Here are 13 films with (110) faces that contain rhodium. For each I give the density of states near the Fermi level and work function as I calculated them at the PBE level with VASP. I should mention that the geometries were relaxed beforehand with PBEsol.

| crystal | crystal structure | film | DOS within 0.2 eV of the Fermi level (states/eV per atom) | work function (eV) |
|---|---|---|---|---|
| AlNiCuRh(110) | Pmm2 | 4.3 Å | 1.00 | 4.86 |
| FePdRh2(110) | – | 8 Å, Fe at the surface | 1.35 | 4.75 |
| YRh(110) | CsCl type | 12.0 Å | 0.65 | 3.56 |
| AgPdRh2(110) | – | 8 Å, Ag at the surface | 1.68 | 4.92 |
| PdRh(110) | – | 8 Å, Pd at the surface | 1.77 | 5.09 |
| Li2GaRh(110) | F-43m | 8.4 Å | 0.44 | 3.60 |
| AlFe2Rh(110) | – | 8 Å, Rh at the surface | 1.07 | 4.59 |
| Ti5Al3Rh2(110) | – | 10 Å, Rh at the surface | 0.99 | 3.93 |
| Al2RhOs(110) | Heusler | 8.4 Å | 0.57 | 4.84 |
| FeRh(110) | CsCl type | 12.6 Å | 0.92 | 4.79 |
| Al2CuRh(110) | P4/mmm | 6.3 Å | 0.44 | 4.67 |
| MnRh(110) | CsCl type | 12.7 Å | 0.95 | 4.45 |
| PdPtRh2(110) | – | 8 Å, Pt at the surface | 1.96 | 5.40 |

I get the largest work function for PdPtRh2(110) (5.40 eV) and the smallest work function for YRh(110) (3.56 eV). I see a general trend: a higher density of states near the Fermi level usually comes with a larger work function. One case that goes against this is AlFe2Rh(110) and Al2RhOs(110): AlFe2Rh(110) has the higher density of states near the Fermi level of the two (1.07 states/eV per atom against 0.57 states/eV per atom), yet its work function of 4.59 eV is smaller than the 4.84 eV of Al2RhOs(110).